Densities of states near the Fermi level for a set of crystals that contain iridium

For 14 crystals that contain iridium we computed the densities of states near the Fermi level at the PBE level in FLEUR MaX-R8.1. The results are given in the following table. We took structures that had already been relaxed with PBEsol. The mean atomic mass column is derived from the formula alone and is not part of the computed results.

| crystal | DOS within 0.2 eV of the Fermi level (states/eV per atom) | mean atomic mass (u) |
|---|---|---|
| PtIrSi2 (P2_1/m) | 0.1 | 111 |
| AlIr2Si2 (P-3m1) | 0.2 | 94 |
| BaIr2B2 (I4/mmm) | 0.3 | 109 |
| NiIr3Si4 (R3) | 0.3 | 93 |
| Al4NiPt2Ir (Pmm2) | 0.4 | 94 |
| Al4NiRh2Ir (Pmm2) | 0.4 | 71 |
| Al4Pt3Ir (R3) | 0.5 | 111 |
| NiIrGe (P6_3/mmc) | 0.5 | 108 |
| BaIr2Bi2 (I4/mmm) | 0.6 | 188 |
| IrRuGe (P6_3/mmc) | 0.7 | 122 |
| IrTe2 (Pnnm) | 0.8 | 149 |
| NiIr7 (C2/m) | 1.1 | 176 |
| CuIr (R-3m) | 1.2 | 128 |
| AlIr2W (Heusler) | 1.4 | 149 |

For the density of states near the Fermi level, the range runs from 0.1 states/eV per atom for PtIrSi2 up to 1.4 states/eV per atom for AlIr2W. Broadly speaking, the crystals whose density of states near the Fermi level is higher are also the ones whose mean atomic mass is higher.

One exception is Al4NiRh2Ir compared with PtIrSi2: Al4NiRh2Ir has the higher density of states near the Fermi level of the two (0.4 states/eV per atom against 0.1 states/eV per atom), yet its mean atomic mass is lower (71 u against 111 u). If we take only the 3 crystals that contain silicon, the mean density of states near the Fermi level is 0.2 states/eV per atom. For the rest it is 0.7 states/eV per atom.